Crystals that contain silver: density, density of states near the Fermi level and volume per atom

For 12 crystals that contain silver, the density, density of states near the Fermi level and volume per atom were calculated with r2SCAN, using the unnamed code, and are given in the following table. Unlike the other columns, the mean atomic mass is obtained from the formula and not from calculation.

```
crystal            density (g/cm³)  mean atomic mass (u)  DOS within 0.2 eV of the Fermi level (states/eV per atom)  volume per atom (Å³)
YAgSn (P6_3mc)                7.34                 105.2                                                       0.13                 23.79
Al2CuAg (P-6m2)               6.30                  56.3                                                       0.22                 14.86
CuAg2Sn (P2_1/m)              9.54                  99.5                                                       0.24                 17.33
Cu3Ag3Sn2 (P4mm)              9.30                  94.0                                                       0.27                 16.78
In2NiCuAg4 (Pmm2)             9.80                  97.9                                                       0.37                 16.58
In5Ag2 (C2/m)                 8.20                 112.8                                                       0.38                 22.86
Hf2AgSb3 (P-4m2)             10.08                 138.4                                                       0.41                 22.79
Ni3Ag3Sn2 (P-4m2)             9.91                  92.1                                                       0.49                 15.44
TiAlAg2 (P4mm)                7.29                  72.6                                                       0.55                 16.55
Cu2AgRh (P3m1)               10.29                  84.5                                                       0.70                 13.63
AgMo (P4/nmm)                10.13                 101.9                                                       0.76                 16.70
CuAgRu (P3m1)                10.67                  90.8                                                       0.88                 14.14
```

Crystals with a higher density of states near the Fermi level tend to have a higher density as well. An exception is TiAlAg2 compared with CuAg2Sn. Although TiAlAg2 has the higher density of states near the Fermi level, 0.55 states/eV per atom against 0.24 states/eV per atom, its density of 7.29 g/cm³ is lower than the 9.54 g/cm³ of CuAg2Sn. Of all crystals listed, CuAgRu has the highest density of states near the Fermi level (0.88 states/eV per atom) and YAgSn the lowest (0.13 states/eV per atom). A mean density of states near the Fermi level of 0.28 states/eV per atom is found for the 4 crystals that contain tin, and one of 0.53 states/eV per atom for the rest.